### Table: effective electron mass and effective hole mass of crystals that contain indium

Entries: 6 crystals that contain indium. Columns: effective electron mass and effective hole mass, as calculated with PBEsol+D3 in SIESTA. Structures were relaxed beforehand with r2SCAN.

```
crystal           electron mass (mₑ)  hole mass (mₑ)
Al3InO6 (R3)                     0.4            2.17
InSiCN (P3m1)                    0.2            0.53
Al2Ga3InN6 (R3)                  0.2            0.53
AlInO3 (R3c)                     0.3            2.64
Al2In3P5 (I-4m2)                 0.2            0.23
AlGa2In3P6 (Pm)                  0.1            0.21
```

The effective electron mass spans 0.1 mₑ (AlGa2In3P6) to 0.4 mₑ (Al3InO6). In most cases a larger effective electron mass comes with a larger effective hole mass. The comparison between Al3InO6 and AlInO3 breaks the pattern. The effective electron mass is 0.4 mₑ for Al3InO6 and 0.3 mₑ for AlInO3, but the effective hole mass of Al3InO6, 2.17 mₑ, is smaller than the 2.64 mₑ found for AlInO3. Calculations like these leave open whether each crystal can be made. A few have never existed outside of paper.